**Calculated mean nearest-neighbour distance and surface energy for films with (100) faces**

The table lists the mean nearest-neighbour distance and surface energy of 10 films with (100) faces, calculated with PET-OMat-S+D3(BJ) in UPET.

```
crystal         crystal structure    film  mean nearest-neighbour distance (Å)  surface energy (J/m²)
NaNO2(100)                   Imm2   7.1 Å                                 1.55                  0.327
AlIn4As5(100)               I-4m2   8.5 Å                                 2.59                  0.697
ZnCd2SeS2(100)               Imm2   4.1 Å                                 2.37                  0.464
MgCd4TeS4(100)              I-4m2   6.4 Å                                 2.51                  0.552
K5Sr2As3(100)              I4/mmm  10.8 Å                                 3.24                  0.463
NbAsP(100)                   C2/m  12.1 Å                                 2.55                  1.800
SnO2(100)                  rutile  12.0 Å                                 2.06                  1.441
ZnHg4Te5(100)                Imm2   9.0 Å                                 2.72                  0.282
BiVO4(100)               I4_1/amd   7.3 Å                                 1.82                  0.505
ScInN2(100)                  C2/m   9.7 Å                                 2.19                  2.354
```

At 3.24 Å, the mean nearest-neighbour distance of K5Sr2As3(100) is the largest in the set. NaNO2(100) has the smallest, 1.55 Å. The table shows no clear relation between the mean nearest-neighbour distance and the surface energy. Similar mean nearest-neighbour distances, 2.59 Å for AlIn4As5(100) and 2.55 Å for NbAsP(100), go with distinct surface energies, 0.697 J/m² and 1.800 J/m².